We calculated the ionisation energy, electron affinity and band gap of 6 films that contain silicon using PBE+D3(BJ) as implemented in VASP. The table below collects the values. The atomic positions and cells came from an earlier relaxation with LDA.

| crystal | crystal structure | film | ionisation energy (eV) | electron affinity (eV) | band gap (eV) |
|---|---|---|---|---|---|
| Si2GeN4(010) | P2_1/m | 4.4 Å | 5.8 | 5.1 | 0.73 |
| MgSiO3(10-11) | R-3 | 3.9 Å | 5.2 | 2.3 | 2.88 |
| SiC(110) | zinc blende | 6.1 Å, H-capped | 5.2 | 2.7 | 2.44 |
| SiGe2C(11-20) | R3m | 3.5 Å | 4.8 | 4.1 | 0.71 |
| SiGe3(10-10) | P6_3mc | 6.8 Å, H-capped | 4.5 | 3.5 | 1.07 |
| SiGeSn2(11-20) | R3m | 8.4 Å, H-capped | 4.5 | 3.7 | 0.80 |

The electron affinity and the band gap tended to move in opposite directions in this table. The tendency did not hold for Si2GeN4(010) and SiGe2C(11-20). Although Si2GeN4(010) had the larger electron affinity, 5.1 eV against 4.1 eV, its band gap was larger (0.73 eV against 0.71 eV). No crystal in the table exceeded the electron affinity of Si2GeN4(010), which came to 5.1 eV, and none fell below the 2.3 eV of MgSiO3(10-11).